Calculations with r2SCAN+D3(BJ) in GPAW 26.7.0 give the minimum direct gap, density and volume per atom for the 19 crystals that contain oxygen in the table below. The mean atomic mass is fixed by the composition, so it is given here without any calculation.

| crystal | structure | minimum direct gap (eV) | mean atomic mass (u) | density (g/cm³) | volume per atom (Å³) |
|---|---|---|---|---|---|
| ZnO | wurtzite | 1.261 | 41 | 5.798 | 11.65 |
| HgO | P3_221 | 1.608 | 108 | 11.160 | 16.11 |
| ZnSnO2 | I4mm | 1.747 | 54 | 5.726 | 15.67 |
| MgSnO2 | Pm | 1.944 | 44 | 4.638 | 15.66 |
| ZnSnO2 | P4mm | 2.217 | 54 | 5.361 | 16.73 |
| CaPbO2 | P-6m2 | 2.263 | 70 | 7.487 | 15.48 |
| CdH2O2 | P-3m1 | 2.651 | 29 | 4.994 | 9.74 |
| Hg2TeO3 | Pma2 | 2.656 | 96 | 8.085 | 19.74 |
| MgHfO3 | P4mm | 2.985 | 50 | 6.130 | 13.59 |
| Si3GeC2O4 | C2 | 3.010 | 24 | 3.752 | 10.84 |
| MgGeO3 | P4mm | 3.289 | 29 | 4.331 | 11.11 |
| NbCl3O | P-42_1m | 3.328 | 43 | 3.098 | 23.08 |
| BaCaO2 | P-6m2 | 3.342 | 52 | 5.102 | 17.04 |
| BiClO | P4/nmm | 3.453 | 87 | 7.744 | 18.61 |
| As2O3 | Fdd2 | 3.856 | 40 | 3.885 | 16.91 |
| SrO | rock salt | 3.915 | 52 | 5.040 | 17.07 |
| ScHO2 | R-3m | 4.966 | 19 | 3.259 | 9.93 |
| ScHO2 | Pnma | 5.304 | 19 | 3.315 | 9.76 |
| CO2 | P6_322 | 6.516 | 15 | 2.817 | 8.65 |

If we compare two crystals, the one with the higher mean atomic mass will in most cases also have the larger volume per atom. HgO and NbCl3O go against the tendency. Although the mean atomic mass of HgO is higher (108 u versus 43 u), its volume per atom is smaller than that of NbCl3O (16.11 Å³ versus 23.08 Å³).

Of the crystals in the table, 3 contain hydrogen. Their mean volume per atom is 9.81 Å³, while that of the others is 15.50 Å³. Of all the crystals in the table, NbCl3O has the largest volume per atom, 23.08 Å³, and CO2 the smallest, 8.65 Å³.